### Crystals of space group Pmmm that contain chlorine: lattice parameter b, formation energy and lattice parameter a

In the following table, 9 crystals of space group Pmmm that contain chlorine are compared by their lattice parameter b, formation energy and lattice parameter a. These values come from calculations with PET-MAD-S 1.6 in UPET 0.3.1.

```
crystal	b (Å)	formation energy (eV/atom)	a (Å)
CsSnI2Cl	5.4733	-1.3171	4.6002
Sn2NClF4	4.7427	-1.3334	4.0075
KPbIBrCl	5.9022	-1.4438	5.5838
RbPbIBrCl	5.9256	-1.4945	5.6004
CsPbIBrCl	5.9607	-1.5632	5.6436
Sc2PBr2Cl	5.3725	-1.6804	5.1529
Y2PICl2	5.5499	-1.8472	5.5652
Y2PBrCl2	5.5559	-2.0110	5.4305
Y2PCl2F	5.5393	-2.3536	4.9336
```

There is a general tendency for the lattice parameter b and the lattice parameter a to rise together, so a larger lattice parameter b usually comes with a larger lattice parameter a. CsSnI2Cl departs from this tendency: its lattice parameter b is larger than that of Sc2PBr2Cl (5.4733 Å against 5.3725 Å), yet its lattice parameter a is smaller (4.6002 Å against 5.1529 Å). The series KPbIBrCl 5.5838 Å, RbPbIBrCl 5.6004 Å, CsPbIBrCl 5.6436 Å changes only one element, which moves down a group of the periodic table. The lattice parameter a increases at each step.